The maximum shift of a host atom and outward shift of the neighbours of the 8 germanium vacancies in crystals that contain oxygen in the following table are calculated values, obtained with PBE as implemented in Quantum ESPRESSO.

```
crystal    crystal structure                                                                 defect  max. shift of a host atom (Å)  mean outward shift of neighbours (Å)
HfGeO4                  Cmmm                                           Ge vacancy, cell of 23 atoms                            0.6                                  0.29
ZnGeO3                   R-3                                           Ge vacancy, cell of 39 atoms                            0.5                                  0.25
ZrHfGe2O8                I-4                             Ge vacancy (site 2 of 2), cell of 23 atoms                            0.2                                  0.24
PbGeO3                   R3c                                           Ge vacancy, cell of 29 atoms                            0.7                                  0.22
GeO2                I4_1/amd                                           Ge vacancy, cell of 29 atoms                            0.4                                  0.17
HfSiGe2O8                 P2                             Ge vacancy (site 2 of 2), cell of 23 atoms                            0.3                                  0.16
SiGeO4                  Cmmm  Ge vacancy, +1.6% biaxial strain in the (001) plane, cell of 23 atoms                            0.1                                  0.09
Si3GeO8                 P2/m                                           Ge vacancy, cell of 47 atoms                            0.2                                  0.06
```

- The outward shift of the neighbours ranges from 0.06 Å for the Ge vacancy in Si3GeO8 up to 0.29 Å for the Ge vacancy in HfGeO4.
- The outward shift of the neighbours and the maximum shift of a host atom tend to rise together: where the outward shift of the neighbours is larger, the maximum shift of a host atom is mostly larger too.
- The tendency does not hold for every pair. The Ge vacancy in ZnGeO3 has the larger outward shift of the neighbours (0.25 Å against 0.22 Å for the Ge vacancy in PbGeO3), yet its maximum shift of a host atom of 0.5 Å is smaller than that of the Ge vacancy in PbGeO3, at 0.7 Å.
- A further exception concerns the Ge vacancy in ZrHfGe2O8 and the Ge vacancy in GeO2: the Ge vacancy in ZrHfGe2O8 has the larger outward shift of the neighbours of the two, 0.24 Å against 0.17 Å, yet its maximum shift of a host atom is smaller than that of the Ge vacancy in GeO2, with 0.2 Å compared with 0.4 Å.
- Averaged over the 3 entries that contain silicon, the outward shift of the neighbours is 0.10 Å, compared with 0.23 Å for the rest.